### Films that contain aluminium: calculated surface energy, minimum direct gap and mean nearest-neighbour distance

For 9 films that contain aluminium, the surface energy, minimum direct gap and mean nearest-neighbour distance were calculated with r2SCAN+D3(BJ)-ATM using the unnamed plane-wave code, and the results are given below.

| crystal | crystal structure | film | surface energy (J/m²) | minimum direct gap (eV) | mean nearest-neighbour distance (Å) |
|---|---|---|---|---|---|
| Al2O3(100) | C2/m | 17.4 Å | 0.96 | 5.5 | 1.78 |
| AlGaCu2O4(11-20) | P-3m1 | 7.4 Å | 1.50 | 1.2 | 1.84 |
| AlGa4InN6(010) | Cm | 4.9 Å | 2.11 | 1.6 | 1.87 |
| Al2GaInN4(100) | I-4 | 11.4 Å | 3.04 | 0.8 | 1.88 |
| K2NaAlF6(110) | Fm-3m | 5.7 Å | 0.67 | 6.3 | 2.00 |
| ScAlN2(110) | P4/mmm | 10.7 Å | 1.32 | 1.7 | 2.08 |
| Al6As5P(10-10) | P31m | 18.1 Å | 0.91 | 2.0 | 2.41 |
| AlGa2As3(100) | Imm2 | 10.0 Å | 0.89 | 1.6 | 2.43 |
| AlInSbAs(11-20) | P3m1 | 10.9 Å | 0.63 | 1.3 | 2.54 |

The surface energy generally runs against the mean nearest-neighbour distance: a larger mean nearest-neighbour distance mostly comes with a lower surface energy. Compare Al2GaInN4(100) and Al2O3(100): the mean nearest-neighbour distance is 1.88 Å for Al2GaInN4(100) and 1.78 Å for Al2O3(100), yet the surface energy of Al2GaInN4(100), 3.04 J/m², is higher than that of Al2O3(100), 0.96 J/m².

The surface energy ranges from 0.63 J/m² for AlInSbAs(11-20) to 3.04 J/m² for Al2GaInN4(100). A mean surface energy of 2.16 J/m² holds for the 3 crystals that contain nitrogen, and a mean of 0.93 J/m² for all others.